**Single layers and their calculated mean nearest-neighbour distance and net spin moment per atom**

Below are the mean nearest-neighbour distance and net spin moment per atom of 16 single layers. They were calculated with PBEsol. The program was VASP 6.6.1.

```
crystal	mean nearest-neighbour distance (Å)	net moment per atom (μB)
FeI2	2.77	1.33
Cr2SBr2O	2.26	1.00
CrBr2Cl	2.40	0.75
MnBi2Se4	2.77	0.71
Cr2PTe2	2.46	0.70
NiIBr	2.58	0.67
CrGaS2I2	2.50	0.50
TiCrCl6	2.35	0.50
Mn2AsPS6	2.18	0.40
Nb2CrS6	2.37	0.36
ZrMnPTe2	2.54	0.33
VTeS	2.45	0.23
Ni2PBr2Cl	2.32	0.20
TaVAs2Br2	2.52	0.18
Ta2VS6	2.39	0.13
TiBi3Te6	2.92	0.10
```

The net spin moment per atom ranges from 0.10 μB for TiBi3Te6 to 1.33 μB for FeI2. The net spin moment per atom does not follow the mean nearest-neighbour distance in any clear way here.

In mean nearest-neighbour distance, CrBr2Cl and Ta2VS6 hardly differ (2.40 Å and 2.39 Å). In net spin moment per atom they differ clearly (0.75 μB and 0.13 μB). The 3 crystals that contain iodine have a mean net spin moment per atom of 0.83 μB. The remaining crystals have a mean of 0.43 μB.